Fermi velocity and density of states near the Fermi level for a set of elemental crystals

Below, 6 elemental crystals are listed together with their Fermi velocity and density of states near the Fermi level. All values were computed in SIESTA 5.4.2 with PBEsol. The crystal structures used here had previously been relaxed with r2SCAN.

```
crystal	structure	mean Fermi velocity (×10⁵ m/s)	DOS within 0.2 eV of the Fermi level (states/eV per atom)
Mo	bcc	7.924	0.62
Nb	Fddd	5.625	1.12
Nb	fcc	4.937	1.52
Nb	bcc	5.518	1.55
Zr	bcc	4.023	1.82
Pt	fcc	4.173	1.85
```

Density of states near the Fermi level and Fermi velocity are negatively correlated in this set: crystals whose density of states near the Fermi level is higher mostly have a lower Fermi velocity. Compared with Nb (fcc), Nb (bcc) combines a higher density of states near the Fermi level (1.55 states/eV per atom versus 1.52 states/eV per atom) with a higher Fermi velocity (5.518 ×10⁵ m/s versus 4.937 ×10⁵ m/s), contrary to the tendency stated above. With 7.924 ×10⁵ m/s, Mo has the highest Fermi velocity of all entries, whereas the Fermi velocity of Zr, 4.023 ×10⁵ m/s, is the lowest.